Table: mean nearest-neighbour distance and surface energy for films that contain palladium

Here we have 11 films that contain palladium. For each one the table gives the mean nearest-neighbour distance and surface energy. These are calculated values, from SevenNet-l3i5 runs in SevenNet 0.13.0.

| crystal | crystal structure | film | mean nearest-neighbour distance (Å) | surface energy (J/m²) |
|---|---|---|---|---|
| Ca2MgPdPt(100) | Imm2 | 4.3 Å | 2.69 | 0.666 |
| Ni3Pd(010) | P2_1/m | 3.6 Å | 2.45 | 1.678 |
| Ni4Pd(001) | C2/m | 15.9 Å | 2.47 | 2.401 |
| PdIrGe(100) | P4/nmm | 3.8 Å | 2.48 | 1.306 |
| PdBi2(010) | C2/m | 8.5 Å | 2.78 | 0.480 |
| Pd3Pt2(110) | Immm | 9.1 Å | 2.73 | 1.138 |
| Cu3Pd(111) | Cu3Au type | 4.3 Å | 2.59 | 1.253 |
| TiPd3(111) | Cu3Au type | 4.5 Å | 2.52 | 1.077 |
| PdSb2(001) | Pa-3 | 6.5 Å | 2.66 | 0.543 |
| FePd3(111) | Cu3Au type | 6.6 Å | 2.65 | 1.320 |
| FePdSi4(11-20) | R-3m | 3.8 Å | 2.25 | 1.399 |

A rough rule holds in this set. A larger mean nearest-neighbour distance tends to come with a lower surface energy. Treat it as a tendency only. Not every pair follows the trend. For Ni4Pd(001) the mean nearest-neighbour distance is 2.47 Å and the surface energy is 2.401 J/m². For FePdSi4(11-20) they are 2.25 Å and 1.399 J/m². So Ni4Pd(001) has the larger mean nearest-neighbour distance, but its surface energy is higher.

Pd3Pt2(110) and PdSb2(001) likewise go against the tendency. With 2.73 Å, Pd3Pt2(110) has a larger mean nearest-neighbour distance than PdSb2(001), which has 2.66 Å. But the surface energy of Pd3Pt2(110) is higher: 1.138 J/m², compared with 0.543 J/m² for PdSb2(001). In this set, Ni4Pd(001) has the highest surface energy: 2.401 J/m². PdBi2(010) lies at the other end, with 0.480 J/m².